## Calculated outward shift of the neighbours and maximum shift of a host atom of tungsten vacancies

I ran MACE-MPA-0 calculations in MACE for 15 tungsten vacancies, and the table below gives the outward shift of the neighbours and maximum shift of a host atom that came out of them.

```
crystal   crystal structure                                              defect  mean outward shift of neighbours (Å)  max. shift of a host atom (Å)
W3Mo5                  C2/m  W vacancy (next to 5 Mo and 3 W), cell of 31 atoms                                 -0.01                           0.04
NbWMo2                 Cmm2                         W vacancy, cell of 35 atoms                                 -0.01                           0.04
W5MoN6                 Pmm2           W vacancy (site 3 of 3), cell of 23 atoms                                  0.01                           0.07
Ni3W2Si            P6_3/mmc                         W vacancy, cell of 35 atoms                                  0.00                           0.08
TiW               CsCl type                         W vacancy, cell of 31 atoms                                 -0.05                           0.08
W3MoB8                 P3m1           W vacancy (site 2 of 3), cell of 47 atoms                                 -0.04                           0.08
W2MoS6                    –    W vacancy (site 1 of 2), sheet, cell of 26 atoms                                 -0.08                           0.10
W2MoSi6                C222                         W vacancy, cell of 35 atoms                                 -0.07                           0.13
W2As3                  C2/m           W vacancy (6-fold site), cell of 29 atoms                                 -0.09                           0.13
Cr2W2CN                P4mm   W vacancy (next to 4 C and 1 N), cell of 23 atoms                                 -0.03                           0.14
WTe2                      –                  W vacancy, sheet, cell of 35 atoms                                 -0.10                           0.24
TaNbW2C4               P3m1           W vacancy (site 1 of 2), cell of 31 atoms                                  0.04                           0.26
WO3                    Cmcm                         W vacancy, cell of 31 atoms                                 -0.21                           0.77
W3MoO12                  P4           W vacancy (site 3 of 3), cell of 31 atoms                                 -0.21                           1.18
Li2TiWO6                 R3                         W vacancy, cell of 39 atoms                                 -0.26                           1.64
```

The maximum shift of a host atom and the outward shift of the neighbours broadly run against each other here, so that a larger maximum shift of a host atom usually comes with a smaller outward shift of the neighbours. An example that does not follow the pattern is the W vacancy in TaNbW2C4, whose maximum shift of a host atom of 0.26 Å exceeds the 0.08 Å of the W vacancy in TiW, while the outward shift of the neighbours of the W vacancy in TaNbW2C4 (0.04 Å) is larger than that of the W vacancy in TiW (-0.05 Å). Of all the crystals in the table, the W vacancy in TaNbW2C4 has the largest outward shift of the neighbours, at 0.04 Å, while the W vacancy in Li2TiWO6 has the smallest, at -0.26 Å. If you separate out the 3 crystals that contain oxygen, their mean outward shift of the neighbours is -0.23 Å, against -0.04 Å for the remaining ones.